**Gap between filled and empty levels, distance to the site's neighbours and maximum atomic spin moment across point defects in crystals that contain chlorine**

The table lists gap between filled and empty levels, distance to the site's neighbours and maximum atomic spin moment for 11 point defects in crystals that contain chlorine. All values were calculated with r2SCAN+D3(BJ) in VASP.

| crystal | crystal structure | defect | gap between filled and empty levels (eV) | mean distance to neighbours (Å) | max. spin moment of an atom (μB) |
|---|---|---|---|---|---|
| BiSCl | Pnma | 12.5% Sb | 0.416 | 3.008 | 0.2 |
| ZrNCl | R-3m | S-doped, cell of 24 atoms | 0.000 | 2.849 | 0.2 |
| CuBiSCl2 | Cmcm | 25% Zr | 0.201 | 2.679 | 0.6 |
| ZnCd2Cl6 | P-3m1 | 12.5% Ga | 0.256 | 2.591 | 0.4 |
| ZrCl4 | P2/c | Se-doped, cell of 30 atoms | 0.835 | 2.517 | 0.5 |
| MgZnCl4 | P-4m2 | Au-doped, cell of 24 atoms | 0.377 | 2.514 | 0.5 |
| SbI3Cl8 | P-1 | 11.1% Se | 0.451 | 2.456 | 0.2 |
| BeCl2 | Ibam | 12.5% Te | 1.180 | 2.423 | 0.5 |
| Bi2BrClO2 | P4mm | Pb-doped, cell of 24 atoms | 0.128 | 2.387 | 0.2 |
| AlClO | Pmmn | F-doped, cell of 24 atoms | 1.702 | 2.226 | 0.1 |
| NbCl3O | P-42_1m | 25% N | 0.000 | 1.973 | 0.7 |

At the top of the distance to the site's neighbours range is BiSCl with 12.5% Sb, with 3.008 Å. At the bottom is NbCl3O with 25% N, with 1.973 Å. Knowing the gap between filled and empty levels of a crystal here says little about its distance to the site's neighbours. Mean distance to the site's neighbours: 2.195 Å for the 3 crystals that contain oxygen, 2.630 Å for all others.